For 13 crystals of three elements, the density and mean nearest-neighbour distance were computed with GPAW 26.7.0 using PBE+U. The values are collected in the table below. Unlike the other columns, the mean atomic mass requires no calculation, since it is fixed by the formula.

| crystal | structure | density (g/cm³) | mean nearest-neighbour distance (Å) | mean atomic mass (u) |
|---|---|---|---|---|
| CsAu3O2 | P-3m1 | 7.27 | 2.37 | 126.0 |
| PbClF | half-Heusler | 6.03 | 2.86 | 87.2 |
| CsCu3O2 | P-3m1 | 4.42 | 2.14 | 59.3 |
| CuWO3 | cubic perovskite | 8.31 | 2.11 | 59.1 |
| NaWO3 | cubic perovskite | 7.08 | 2.12 | 51.0 |
| LiWO3 | cubic perovskite | 6.74 | 2.11 | 47.8 |
| Ti2GeO | Cmmm | 5.21 | 2.18 | 46.1 |
| AlAgO2 | R-3m | 6.05 | 1.99 | 41.7 |
| CuClF | half-Heusler | 4.37 | 2.44 | 39.3 |
| MgCdF4 | Cmmm | 4.33 | 2.06 | 35.5 |
| NaCuO | P4/mmm | 3.87 | 2.04 | 34.2 |
| CrMoO6 | P4mm | 3.39 | 1.71 | 30.5 |
| LiCoO2 | R-3m | 4.88 | 1.99 | 24.5 |

The largest mean nearest-neighbour distance in the table, 2.86 Å, belongs to PbClF, whereas CrMoO6 has the smallest, 1.71 Å. Where the mean atomic mass is higher, the mean nearest-neighbour distance is usually larger too. Counter to this trend, the mean atomic mass of CuWO3 (59.1 u) is higher than that of CuClF (39.3 u), and yet the mean nearest-neighbour distance of CuWO3 (2.11 Å) is smaller than that of CuClF (2.44 Å).